We calculated gap between filled and empty levels and defect formation energy for 10 point defects in crystals that contain cadmium with PBEsol, using Quantum ESPRESSO 7.5. The table gives the results.

```
crystal      crystal structure                                                                  defect  gap between filled and empty levels (eV)  defect formation energy (eV)
Ga2CdSnO6                P-3m1                                     Sn-on-Ga antisite, cell of 30 atoms                                     0.000                          1.31
In2CdSe4                 P-42m                                        F interstitial, cell of 29 atoms                                     0.000                         -1.57
CdO                  rock salt                                            Cd vacancy, cell of 31 atoms                                     0.000                          3.79
TiCdAsP                    R3m    Ti vacancy, +1% biaxial strain in the (0001) plane, cell of 31 atoms                                     0.000                          2.21
Li4CdP2                   R-3m                                      P-on-Cd antisite, cell of 28 atoms                                     0.000                          0.40
Cd3HgTe4                    Pm                                     Cd-on-Hg antisite, cell of 32 atoms                                     0.332                         -0.53
Cd2TeS                    P3m1  S vacancy, −0.75% biaxial strain in the (0001) plane, cell of 35 atoms                                     0.460                          2.71
Zn2Cd4Se3S3               P3m1                    Se vacancy (next to 1 Cd and 3 Zn), cell of 35 atoms                                     0.841                          3.18
ZnBe2Cd3Te6                 P1                       Zn-on-Be antisite (site 2 of 2), cell of 36 atoms                                     1.322                         -0.17
CsYCdSe3                  Cmcm                              Se vacancy (4-fold site), cell of 35 atoms                                     1.707                          2.37
```

There is no evident relation between the gap between filled and empty levels and the defect formation energy among the crystals listed.

The defects are neutral, and their energies are for atoms exchanged with the pure elements.